Electron affinity and minimum direct gap in a set of sheets that contain tin

The table below gives the electron affinity and minimum direct gap of 7 sheets that contain tin. I calculated all values with LDA in GPAW. The structures used here had previously been relaxed with rev-vdW-DF2.

```
crystal     electron affinity (eV)  minimum direct gap (eV)
Sn2PbO3                      3.337                    2.072
SnO                          3.403                    2.389
Ge3SnSe4                     4.058                    1.041
GeSnTeSe                     4.257                    0.926
GeSnBi4Te8                   4.356                    0.553
GeSnPCl                      4.628                    1.259
SnAsSe3                      4.784                    0.497
```

Where one crystal has a larger minimum direct gap than another, its electron affinity is in most cases smaller. GeSnPCl does not fit this tendency: its minimum direct gap is larger than that of GeSnTeSe (1.259 eV against 0.926 eV), yet its electron affinity is larger (4.628 eV against 4.257 eV).